# Crystals of three elements and their mean nearest-neighbour distance and formation energy

SevenNet-l3i5 calculations performed in SevenNet provide the mean nearest-neighbour distance and formation energy of the 9 crystals of three elements collected here. No calculation is needed for the mean atomic mass, which follows from the composition given by the formula.

| crystal | structure | mean atomic mass (u) | mean nearest-neighbour distance (Å) | formation energy (eV/atom) |
|---|---|---|---|---|
| BaAsP | P6/mmm | 81.1 | 2.89 | −0.6388 |
| Fe7Pd6Pt | P4/mmm | 87.5 | 2.66 | −0.1260 |
| Co5Au4Sn3 | P3m1 | 119.9 | 2.58 | 0.1942 |
| ZnFe2Ru | Heusler | 69.5 | 2.56 | 0.0881 |
| Zn2PCl | P-6m2 | 49.3 | 2.45 | −0.2346 |
| CoNiGe2 | Pmn2_1 | 65.7 | 2.35 | −0.2788 |
| CaZrO3 | Pnma | 35.9 | 2.17 | −3.2496 |
| LaGaO3 | C2/m | 51.3 | 2.03 | −2.6378 |
| ZrSi3O8 | Cm | 25.3 | 1.75 | −2.5469 |

No crystal in the table exceeds the mean nearest-neighbour distance of BaAsP (2.89 Å), and none falls below that of ZrSi3O8 (1.75 Å). A higher mean atomic mass is, for most entries, accompanied by a larger mean nearest-neighbour distance. Co5Au4Sn3 and BaAsP run counter to this tendency. With 119.9 u, Co5Au4Sn3 has a higher mean atomic mass than BaAsP with 81.1 u, but a smaller mean nearest-neighbour distance: 2.58 Å compared with 2.89 Å.